All values in the following table come from PET-OMat-S calculations in UPET and give the minimum optical phonon frequency and Poisson's ratio of 14 crystals of space group P4mm.

| crystal | min. optical phonon at Γ (cm⁻¹) | Poisson's ratio |
|---|---|---|
| CrFeNiPt | 110.01 | 0.269 |
| TiTaNbCo9 | 104.27 | 0.280 |
| Ta3Cr3N4 | 62.15 | 0.289 |
| TiAlWMo | 170.86 | 0.303 |
| CoNi2WSi8 | 94.44 | 0.306 |
| Al3FeNi3Ag | 95.17 | 0.317 |
| MnFe3Ni3Pd | 73.18 | 0.319 |
| CoRuSi2 | 148.59 | 0.332 |
| CrInCoCu | 132.28 | 0.347 |
| TiTaRhRu | 93.24 | 0.352 |
| AlGaNi2Cu2Ru2 | 88.37 | 0.353 |
| CoPdSiGe | 130.93 | 0.355 |
| TaNbRu2 | 24.17 | 0.361 |
| TiCoCu2 | 151.89 | 0.403 |

No clear trend links the minimum optical phonon frequency to the Poisson's ratio in the data shown here. For the 4 crystals that contain tantalum, the minimum optical phonon frequency averages 70.96 cm⁻¹, whereas the other crystals come to 119.57 cm⁻¹ on average. TiAlWMo shows the highest minimum optical phonon frequency in this set, 170.86 cm⁻¹, and TaNbRu2 the lowest, 24.17 cm⁻¹.